**Comparing crystals of four elements by minimum direct gap and mean nearest-neighbour distance**

In this example, SIESTA and PBEsol were used to calculate the minimum direct gap and mean nearest-neighbour distance for 18 crystals of four elements, and the results are collected in the table below. Strictly speaking, the mean atomic mass is not a result of these calculations but a value that follows from the formula.

| crystal | structure | mean atomic mass (u) | minimum direct gap (eV) | mean nearest-neighbour distance (Å) |
|---|---|---|---|---|
| GaIn4As2P3 | I-4m2 | 77.18 | 0.3 | 2.5384 |
| Na2AgSbBr6 | Fm-3m | 75.50 | 1.9 | 2.9619 |
| Al2Ga3Sb2As3 | I-4m2 | 73.14 | 0.3 | 2.5293 |
| Zn2CdSe2S | Cm | 72.20 | 1.1 | 2.4134 |
| Cd2WGeO6 | R3 | 57.73 | 1.5 | 1.9937 |
| Lu2ScGaO6 | P-6m2 | 56.06 | 2.9 | 2.0354 |
| ScTaSn2O6 | P4/mmm | 55.93 | 1.6 | 2.1289 |
| ZrHf2TiO8 | Pmm2 | 52.01 | 2.3 | 2.0268 |
| Mg4SnSe3S2 | R-3m | 51.70 | 1.7 | 2.7170 |
| MgZnSn2O6 | Cm | 42.31 | 1.4 | 2.0171 |
| SrHfAl2O6 | R32 | 41.61 | 3.8 | 1.9573 |
| MgZn2CdO4 | Ima2 | 41.43 | 0.9 | 1.9779 |
| Sc2GaInO6 | R3 | 37.04 | 3.2 | 2.0219 |
| YAl2InO6 | P-3m1 | 35.37 | 2.8 | 1.9406 |
| Mg2TaAlO6 | Fm-3m | 35.25 | 1.6 | 2.0235 |
| Y2ScAlO6 | R-3 | 34.57 | 4.4 | 1.9877 |
| Na6SbAsO8 | P23 | 28.91 | 2.5 | 2.0160 |
| YGa3B4O12 | R32 | 26.67 | 4.9 | 1.5158 |

The largest mean nearest-neighbour distance belongs to Na2AgSbBr6, at 2.9619 Å. At the other end sits YGa3B4O12, whose mean nearest-neighbour distance of 1.5158 Å is the smallest in the table. Next, compare mean atomic mass and mean nearest-neighbour distance. In this table, a higher mean atomic mass usually goes along with a larger mean nearest-neighbour distance.

Not every pair follows it. Compare Cd2WGeO6 and Mg4SnSe3S2: the mean atomic mass of Cd2WGeO6 is 57.73 u, that of Mg4SnSe3S2 is 51.70 u, but for the mean nearest-neighbour distance we find 1.9937 Å for Cd2WGeO6 and 2.7170 Å for Mg4SnSe3S2, so the mean nearest-neighbour distance of Cd2WGeO6 is smaller. A second exception appears when we compare SrHfAl2O6 with Mg2TaAlO6. Of the two, SrHfAl2O6 has the higher mean atomic mass (41.61 u against 35.25 u), yet its mean nearest-neighbour distance is smaller than that of Mg2TaAlO6 (1.9573 Å against 2.0235 Å). Even with almost the same mean atomic mass, 52.01 u for ZrHf2TiO8 and 51.70 u for Mg4SnSe3S2, these two crystals differ clearly in mean nearest-neighbour distance, at 2.0268 Å and 2.7170 Å.